# Table of volume per atom, density and band gap for crystals that contain oxygen

The table below gives the volume per atom, density and band gap of 12 crystals that contain oxygen, as calculated with PBE+U in SIESTA. The mean atomic mass in the table was not calculated but follows from the formula of each crystal.

| crystal | structure | volume per atom (Å³) | density (g/cm³) | mean atomic mass (u) | band gap (eV) |
|---|---|---|---|---|---|
| Li2PtP2O7 | Imma | 12.94 | 4.09 | 31.9 | 0.9 |
| TaNbCu2O6 | R3 | 11.43 | 7.22 | 49.7 | 1.2 |
| V2Mn2O7 | C2/m | 13.40 | 3.65 | 29.4 | 1.7 |
| MnNiO3 | R-3 | 9.88 | 5.43 | 32.3 | 1.7 |
| V4AgBiO12 | P-1 | 15.41 | 4.27 | 39.6 | 1.7 |
| ScTaO4 | P-4m2 | 10.79 | 7.43 | 48.3 | 2.5 |
| Ba6HfTiO10 | I-42m | 18.76 | 5.95 | 67.2 | 2.8 |
| HfTiO4 | P2/c | 13.18 | 6.10 | 48.4 | 3.0 |
| Li2H2SO | Pm | 11.42 | 1.55 | 10.7 | 3.2 |
| Ti2CO6 | C222 | 15.77 | 2.38 | 22.6 | 3.2 |
| CaZnSi2O6 | C2/c | 11.44 | 3.74 | 25.8 | 4.1 |
| HfSiO4 | F-43m | 23.56 | 3.18 | 45.1 | 5.1 |

A tendency can be seen for the density to be higher where the mean atomic mass is higher. An exception is seen with Ba6HfTiO10 and ScTaO4: Ba6HfTiO10 has the higher mean atomic mass (67.2 u against 48.3 u), yet its density (5.95 g/cm³) is lower than that of ScTaO4 (7.43 g/cm³).

That Ba6HfTiO10 is less dense than ScTaO4, despite its heavier atoms, follows from the room they take up: 18.76 Å³ per atom, compared with 10.79 Å³. Density equals mean atomic mass divided by volume per atom, and the difference in volume is the larger effect here. HfSiO4 and Li2PtP2O7 also depart from the tendency. Of the two, the higher mean atomic mass belongs to HfSiO4 (45.1 u versus 31.9 u), whereas the density of HfSiO4, 3.18 g/cm³, is lower than the 4.09 g/cm³ of Li2PtP2O7. The lower density of HfSiO4 compared with Li2PtP2O7 is explained by the volume per atom, which is 23.56 Å³ for HfSiO4 and 12.94 Å³ for Li2PtP2O7. Since density is mean atomic mass over volume per atom, this more than makes up for the heavier atoms of HfSiO4. Of all crystals listed, ScTaO4 has the highest density, at 7.43 g/cm³, and Li2H2SO the lowest, at 1.55 g/cm³.